### Table of effective hole mass and effective electron mass for crystals that contain indium

For 18 crystals that contain indium, the table gives the effective hole mass and effective electron mass as calculated with WC using FLEUR. All structures come from an earlier relaxation with PBE. The mean atomic mass is not a calculated result but follows from the formula.

```
crystal        structure  mean atomic mass (u)  hole mass (mₑ)  electron mass (mₑ)
Y6ScInN8            P2/m                  50.3             0.4                0.23
In2CdTe2Se2           C2                 107.9             0.2                0.09
YSc2InN4            P2/m                  43.7             0.4                0.28
Sc2AlInN4           P3m1                  36.0             0.6                0.25
ZnGaInTe4            I-4                 108.6             0.2                0.09
Ga5InAs3P3          P3m1                  65.1             0.1                0.03
LiInO2             P-6m2                  38.4             1.5                0.14
InP          zinc blende                  72.9             0.1                0.03
La2GaInO6            R-3                  55.8             1.6                0.49
AlGaInP3            P3m1                  50.7             0.2                0.10
ScInO3               R3c                  41.6             1.7                0.39
YInN2           I4_1/amd                  57.9             0.6                0.16
GaInO3          P6_3/mmc                  46.5             1.5                0.17
Y2ScInN4            R-3m                  49.2             0.4                0.40
YScAlInN4           Pmm2                  41.5             0.6                0.67
AlInO3               R3c                  38.0             2.6                0.27
AlIn2AsP2           P3m1                  65.6             0.1                0.06
YSc2InN4           I-4m2                  43.7             0.4                0.30
```

Crystals that contain phosphorus, 4 in number, average 0.06 mₑ in effective electron mass. The remaining ones average 0.28 mₑ. Where the effective hole mass is larger, the effective electron mass is usually larger as well.

LiInO2 runs against this: its effective hole mass is larger than that of YSc2InN4 (P2/m) (1.5 mₑ against 0.4 mₑ), yet its effective electron mass is smaller (0.14 mₑ against 0.28 mₑ). Likewise, GaInO3 does not follow the tendency relative to Y2ScInN4. Its effective hole mass is larger (1.5 mₑ against 0.4 mₑ), and its effective electron mass is nevertheless smaller (0.17 mₑ against 0.40 mₑ).